# Crystals that contain oxygen: minimum direct gap, formation energy and effective hole mass

Calculations with HSE06 in VASP 6.6.1 provide the minimum direct gap, formation energy and effective hole mass of 11 crystals that contain oxygen, which are given in the table below.

| crystal | minimum direct gap (eV) | formation energy (eV/atom) | hole mass (mₑ) |
|---|---|---|---|
| Ag2HgSiTe3O (Cm) | 1.33 | -0.437 | 0.42 |
| La2MgHfO6 (R-3) | 6.45 | -3.524 | 1.05 |
| CaZrAl2O6 (R32) | 5.36 | -3.217 | 0.96 |
| Cd4SiGeO8 (P2/m) | 2.43 | -1.536 | 2.11 |
| SrNiO3 (P6_3mc) | 3.29 | -1.747 | 2.18 |
| CaO (rock salt) | 5.74 | -3.034 | 0.84 |
| CaGaAsO (P6_3mc) | 2.52 | -1.724 | 0.23 |
| ZrO2 (rutile) | 5.28 | -3.607 | 1.86 |
| Y2ScAlO6 (C2/m) | 5.89 | -3.583 | 1.04 |
| ScTaSn2O6 (Fm-3m) | 2.77 | -2.288 | 0.40 |
| Na2InH4IO4 (P4/nmm) | 4.42 | -1.335 | 1.57 |

No clear connection between the minimum direct gap and the effective hole mass can be seen among these crystals. A mean effective hole mass of 0.68 mₑ is found for the 3 crystals that contain calcium, compared with 1.33 mₑ for the rest.